# Maximum atomic spin moment and gap between filled and empty levels of point defects in crystals that contain hafnium

The table below holds 6 point defects in crystals that contain hafnium. Its columns give the maximum atomic spin moment and gap between filled and empty levels. The values come from calculations with B3LYP in VASP. The geometries come from an earlier relaxation with r2SCAN.

| crystal | crystal structure | defect | max. spin moment of an atom (μB) | gap between filled and empty levels (eV) |
|---|---|---|---|---|
| Mg4HfTiO8 | P222_1 | Mg vacancy (site 2 of 3), cell of 27 atoms | 0.546 | 0.00 |
| HfTiO4 | P-42_1m | Cl-doped, cell of 24 atoms | 0.400 | 0.00 |
| ZrHfO4 | Pc | La-doped, cell of 24 atoms | 0.550 | 2.03 |
| HfTiAl4O10 | Amm2 | 5% N | 0.534 | 2.09 |
| HfVO4 | Pmn2_1 | Bi-doped, cell of 24 atoms | 1.009 | 2.24 |
| HfSn3O8 | C222 | 4.17% N | 0.625 | 3.31 |

The Mg vacancy in Mg4HfTiO8 and La-doped ZrHfO4 have nearly the same maximum atomic spin moment: 0.546 μB and 0.550 μB. Their gap between filled and empty levels differs clearly: 0.00 eV against 2.03 eV. A larger maximum atomic spin moment usually means a larger gap between filled and empty levels in this table. The link is a tendency, not an exact one. One exception is the Mg vacancy in Mg4HfTiO8 against HfTiAl4O10 with 5% N. The Mg vacancy in Mg4HfTiO8 has the larger maximum atomic spin moment (0.546 μB against 0.534 μB). Yet its gap between filled and empty levels is smaller: 0.00 eV against 2.09 eV.